### Density of states near the Fermi level and maximum shift of a host atom for a set of point defects in crystals that contain titanium

Listed below are the density of states near the Fermi level and maximum shift of a host atom of 7 point defects in crystals that contain titanium, as calculated with PBE+D3(BJ) in VASP 6.6.1.

```
crystal     crystal structure                                                                       defect  DOS within 0.4 eV of the Fermi level (states/eV per atom)  max. shift of a host atom (Å)
TiCl3                P6_3/mcm                                             C interstitial, cell of 25 atoms                                                       0.40                           0.93
TiMoSe2S2                P3m1                                   S vacancy (next to 3 Ti), cell of 23 atoms                                                       0.29                           0.59
TiPtMo2S8                P3m1                             S-on-Mo antisite (site 1 of 2), cell of 36 atoms                                                       0.41                           0.29
ZrTiTe2Se2               P2/m        Zr vacancy, −0.8% biaxial strain in the (001) plane, cell of 23 atoms                                                       0.37                           0.28
TiS2                CdI2 type  Ti interstitial, +1.5% biaxial strain in the (0001) plane, cell of 28 atoms                                                       0.42                           0.12
HfTiSe3S                 P3m1                                            Ti interstitial, cell of 25 atoms                                                       0.43                           0.11
HfTiTe4                 P-3m1                                  Te vacancy (next to 3 Hf), cell of 23 atoms                                                       0.52                           0.08
```

On the whole, maximum shift of a host atom and density of states near the Fermi level move in opposite directions: where the maximum shift of a host atom is larger, the density of states near the Fermi level tends to be lower. One exception is the C interstitial in TiCl3: its maximum shift of a host atom is larger than that of the S vacancy in TiMoSe2S2 (0.93 Å against 0.59 Å), yet its density of states near the Fermi level is higher, at 0.40 states/eV per atom against 0.29 states/eV per atom. A mean density of states near the Fermi level of 0.36 states/eV per atom is found for the 3 crystals that contain selenium, and one of 0.44 states/eV per atom for all others.